Computed maximum gap near the Fermi level and maximum atomic spin moment for a set of point defects in crystals that contain oxygen

Listed here are 11 point defects in crystals that contain oxygen together with their maximum gap near the Fermi level and maximum atomic spin moment, as calculated in FLEUR MaX-R8.1 at the PBE level.

```
crystal    crystal structure                                             defect  max. gap near the Fermi level (eV)  max. spin moment of an atom (μB)
ZnGa2O4               spinel                                            12.5% N                                 1.6                             0.393
BaZrO3                  Cmmm   16.7% N, +0.8% biaxial strain in the (110) plane                                 1.8                             0.570
HfO2                P4_2/nmc       25% N, +1% biaxial strain in the (001) plane                                 1.9                             0.568
Li8S3O                 Pm-3m                         As-doped, cell of 48 atoms                                 2.2                             0.443
Sr2CaO3                P-3m1  8.33% N, −2.4% biaxial strain in the (0001) plane                                 2.4                             0.667
Al2O3                    R3m    16.7% N, −2% biaxial strain in the (0001) plane                                 2.5                             0.742
La2O3                  P-3m1                          N-doped, cell of 30 atoms                                 2.5                             0.765
LiScBi2O7                 C2                                            14.3% N                                 2.5                             0.828
ZrO2                  P2_1/c                                             25% Nb                                 2.9                             0.509
Mg5ZnO6                 P2/m         Mg vacancy (site 2 of 3), cell of 23 atoms                                 3.6                             0.230
YAlO3                   R-3c                         Cd-doped, cell of 40 atoms                                 4.5                             0.093
```

In this table there is no clear relation between the maximum atomic spin moment and the maximum gap near the Fermi level.